**Density and mean nearest-neighbour distance computed for a set of crystals that contain copper**

The table lists 7 crystals that contain copper with their density and mean nearest-neighbour distance. We calculated these values with PET-OMat-S, using UPET.

| crystal | structure | density (g/cm³) | mean nearest-neighbour distance (Å) |
|---|---|---|---|
| CuRhO2 | I4_1/amd | 7.612 | 2.09 |
| Cu4HN | P-43m | 6.839 | 1.68 |
| CuAu2 | I4/mmm | 15.912 | 2.70 |
| LiCu2N2 | I4/mmm | 5.592 | 1.93 |
| La2CuIrSb4 | P-4m2 | 8.331 | 2.96 |
| CuW | Pmma | 14.557 | 2.65 |
| NiCu3Pt | R3m | 11.717 | 2.54 |

The mean nearest-neighbour distance reaches its maximum of 2.96 Å for La2CuIrSb4. Its minimum, 1.68 Å, belongs to Cu4HN. In most cases, the crystals with a larger mean nearest-neighbour distance also have a higher density. La2CuIrSb4 and CuW run against this trend. La2CuIrSb4 has the larger mean nearest-neighbour distance (2.96 Å against 2.65 Å). Yet its density is lower (8.331 g/cm³ against 14.557 g/cm³).